# Results for crystals of space group Fm-3m: minimum direct gaps

The minimum direct gaps of 10 crystals of space group Fm-3m were computed at the PBEsol level with SIESTA. The table below gives the results. The crystal structures had been relaxed with r2SCAN before these calculations. Mean atomic masses were taken from the chemical formulas, not from the calculations. Whether every crystal listed here can be synthesised was not established by the calculations. Some are known only as hypothetical structures.

```
crystal,minimum direct gap (eV),mean atomic mass (u)
K2NaAlF6,7.093,24.2
Sr2HfGeO6,4.425,52.2
Ba2LaTaO6,3.376,69.1
Ba2ZrHfO6,3.216,64.0
Sr2ZnWO6,3.059,52.0
Ba2ZnWO6,3.033,62.0
TaAlPb2O6,2.618,71.8
Sr2HfPbO6,2.418,65.7
Ba2MgMoO6,2.112,49.1
SrCaTi2O6,1.809,31.9
```

Across the entries, the minimum direct gap and the mean atomic mass varied without a clear pattern between them. Of all entries, K2NaAlF6 gave the largest minimum direct gap (7.093 eV) and SrCaTi2O6 the smallest (1.809 eV).